## Computed maximum shift of a host atom, defect formation energy, density of states near the Fermi level and outward shift of the neighbours, point defects in crystals that contain carbon

Calculations with PBE in VASP 6.6.1 gave the maximum shift of a host atom, defect formation energy, density of states near the Fermi level and outward shift of the neighbours shown below for 12 point defects in crystals that contain carbon.

```
crystal    crystal structure                                              defect  max. shift of a host atom (Å)  defect formation energy (eV)  DOS within 0.4 eV of the Fermi level (states/eV per atom)  mean outward shift of neighbours (Å)
Si8GeC7                   Pm          Si vacancy (site 4 of 8), cell of 31 atoms                            0.5                           4.4                                                       0.13                                 0.305
Hf3TiC4                 Cmmm          Hf vacancy (site 1 of 2), cell of 31 atoms                            0.1                           9.2                                                       0.28                                 0.071
Hf3CN2                I4/mmm  Hf vacancy (next to 4 C and 2 N), cell of 29 atoms                            0.1                           5.2                                                       0.23                                 0.070
ZrHf2CN2               P-3m1                         C vacancy, cell of 23 atoms                            0.1                           2.0                                                       0.30                                 0.058
HfNbCN                P4/mmm                        Nb vacancy, cell of 31 atoms                            0.1                           3.5                                                       0.34                                 0.046
TiTaNbC3                P3m1                 Ta-on-Nb antisite, cell of 24 atoms                            0.0                          -0.1                                                       0.33                                -0.008
Nb2GaC              P6_3/mmc                         C vacancy, cell of 31 atoms                            0.0                           2.6                                                       0.49                                -0.009
Si3C2                   R-3m           C vacancy (site 2 of 2), cell of 39 atoms                            0.2                           3.3                                                       0.21                                -0.022
BaHfCCl                  R3m                        Cl vacancy, cell of 27 atoms                            0.0                           3.8                                                       0.42                                -0.039
Si3C                   P-4m2                         C vacancy, cell of 31 atoms                            0.3                           2.1                                                       0.21                                -0.070
Si2Ge2SnC               Imm2                 Ge-on-Sn antisite, cell of 30 atoms                            0.2                          -0.1                                                       0.22                                -0.149
TaSiC2                  P3m1   Si-on-Ta antisite (site 3 of 3), cell of 36 atoms                            0.4                           0.4                                                       0.29                                -0.170
```

Sorting by defect formation energy shows a tendency: a higher defect formation energy is usually paired with a larger outward shift of the neighbours. Compare the Cl vacancy in BaHfCCl and the C vacancy in ZrHf2CN2. The defect formation energy is 3.8 eV for the Cl vacancy in BaHfCCl and 2.0 eV for the C vacancy in ZrHf2CN2, and the outward shift of the neighbours is -0.039 Å for the Cl vacancy in BaHfCCl and 0.058 Å for the C vacancy in ZrHf2CN2. The crystal with the higher defect formation energy thus has the smaller outward shift of the neighbours, against the tendency. Likewise, the C vacancy in Si3C and the Ta-on-Nb antisite in TiTaNbC3 do not follow the tendency: although the defect formation energy of the C vacancy in Si3C (2.1 eV) is higher than that of the Ta-on-Nb antisite in TiTaNbC3 (-0.1 eV), the outward shift of the neighbours of the C vacancy in Si3C (-0.070 Å) is smaller than that of the Ta-on-Nb antisite in TiTaNbC3 (-0.008 Å). Mean defect formation energy: 4.7 eV for the 5 crystals that contain hafnium, 1.8 eV for the rest. The energies given are for neutral defects. Atoms added or removed are exchanged with the pure elements.